Crystals of space group Pmm2 that contain selenium: lattice parameter a and lattice parameter b

The table lists the lattice parameter a and lattice parameter b of 6 crystals of space group Pmm2 that contain selenium, calculated with PBEsol+D3(BJ) in GPAW 26.7.0. Unlike the other columns, the mean atomic mass follows directly from the formula.

| crystal | a (Å) | b (Å) | mean atomic mass (u) |
|---|---|---|---|
| Al2Se2BrCl | 3.4961 | 5.111 | 54.5 |
| Mg2Cd4Te5Se | 4.4765 | 4.478 | 101.3 |
| Zn2Cd4Te5Se | 4.3701 | 4.371 | 108.1 |
| CdHgSeS | 4.1879 | 4.197 | 106.0 |
| MgCdSeS | 4.1274 | 4.131 | 61.9 |
| ZnCdSeS | 3.9562 | 4.008 | 72.2 |

The lattice parameter a and the lattice parameter b show no clear relation in this table. The mean lattice parameter b is 4.112 Å for the 3 crystals that contain sulfur and 4.653 Å for all others. The lattice parameter b peaks at 5.111 Å for Al2Se2BrCl and bottoms out at 4.008 Å for ZnCdSeS.